**Crystals of space group C2/m compared by volume per atom, formation energy and density**

For 18 crystals of space group C2/m, the volume per atom, formation energy and density were calculated with PBEsol, using SIESTA 5.4.2, and the results are collected in the following table. The mean atomic mass given in the table is not a result of the calculations but follows directly from the formula.

| crystal | volume per atom (Å³) | formation energy (eV/atom) | density (g/cm³) | mean atomic mass (u) |
|---|---|---|---|---|
| In3Ag2 | 21.110 | 0.029 | 8.81 | 112.04 |
| Ca2MgC3N6 | 13.125 | −0.965 | 2.37 | 18.71 |
| YSc4InN6 | 12.013 | −1.875 | 5.39 | 38.97 |
| KCu3S2 | 17.191 | −0.535 | 4.73 | 48.98 |
| Mg3Te2Se | 24.322 | −0.986 | 4.63 | 67.85 |
| Ta2Cl | 17.292 | −0.164 | 12.72 | 132.45 |
| MgHgTe10 | 31.944 | −0.030 | 6.50 | 125.07 |
| Zr3TiNb2N6 | 11.047 | −1.895 | 7.41 | 49.28 |
| Ta2SO4 | 20.860 | −2.283 | 5.21 | 65.42 |
| NiCu2 | 10.910 | 0.037 | 9.43 | 61.93 |
| AuPd2Pt12 | 15.050 | 0.000 | 20.23 | 183.38 |
| Ga6SbPSe4 | 20.453 | −0.316 | 6.00 | 73.91 |
| TaNO | 13.406 | −2.146 | 8.71 | 70.32 |
| Ga6SbPTe4 | 23.360 | −0.152 | 6.41 | 90.12 |
| Na2CoSiO4 | 9.571 | −1.897 | 4.27 | 24.62 |
| Cd3Pb9Te6Se4S2 | 29.252 | −0.471 | 7.92 | 139.48 |
| Ga6SbPS4 | 18.606 | −0.395 | 5.20 | 58.28 |
| Cd2Sn2Te3Se | 28.043 | −0.332 | 6.84 | 115.50 |

- The mean atomic mass and the volume per atom rise together in most cases, though not in every pair of crystals.
- AuPd2Pt12 departs from this trend. Its mean atomic mass is higher than that of Mg3Te2Se (183.38 u against 67.85 u), yet its volume per atom is smaller (15.050 Å³ against 24.322 Å³).
- In the series Ga6SbPS4 18.606 Å³, Ga6SbPSe4 20.453 Å³, Ga6SbPTe4 23.360 Å³, a single element is replaced by the next one down its group, and the volume per atom rises at each step.